The table lists the maximum zone-centre phonon frequency without LO shift, Fermi velocity, minimum optical phonon frequency and product of resistivity and mean free path of 11 crystals of space group I4/mmm, calculated with r2SCAN in the unnamed plane-wave code.

| crystal | max. phonon at Γ, no LO shift (cm⁻¹) | mean Fermi velocity (×10⁵ m/s) | min. optical phonon at Γ (cm⁻¹) | resistivity × mean free path (×10⁻¹⁶ Ω m²) |
|---|---|---|---|---|
| Hf2Pd | 174.0 | 4.990 | 112.17 | 12.12 |
| Cu3Pd | 244.4 | 8.347 | 148.19 | 8.69 |
| Ag3Pd | 180.5 | 11.080 | 117.45 | 10.50 |
| TaPt2 | 179.4 | 5.543 | 108.40 | 14.34 |
| YC2 | 1680.3 | 9.644 | 328.11 | 10.52 |
| Zr3Ag | 188.1 | 2.897 | 69.49 | 12.15 |
| Ta2CuIr | 212.2 | 4.573 | 105.92 | 8.97 |
| Pt3W | 181.9 | 4.506 | 100.99 | 9.50 |
| PtRhIr2 | 203.1 | 4.547 | 129.98 | 4.08 |
| NbPt2 | 170.9 | 5.063 | 107.52 | 13.48 |
| Ta2AgRu | 209.4 | 5.086 | 119.29 | 8.71 |

The Fermi velocity tends to be higher where the minimum optical phonon frequency is higher. An exception: the minimum optical phonon frequency of PtRhIr2 is higher than that of TaPt2 (129.98 cm⁻¹ against 108.40 cm⁻¹), but its Fermi velocity is lower (4.547 ×10⁵ m/s against 5.543 ×10⁵ m/s).

Likewise, Cu3Pd has a higher minimum optical phonon frequency than Ag3Pd (148.19 cm⁻¹ compared with 117.45 cm⁻¹), whereas its Fermi velocity is lower (8.347 ×10⁵ m/s compared with 11.080 ×10⁵ m/s). The highest Fermi velocity belongs to Ag3Pd, at 11.080 ×10⁵ m/s. The lowest belongs to Zr3Ag, at 2.897 ×10⁵ m/s. Ag3Pd and Ta2AgRu have nearly the same minimum optical phonon frequency (117.45 cm⁻¹ and 119.29 cm⁻¹) but clearly different Fermi velocities: 11.080 ×10⁵ m/s and 5.086 ×10⁵ m/s.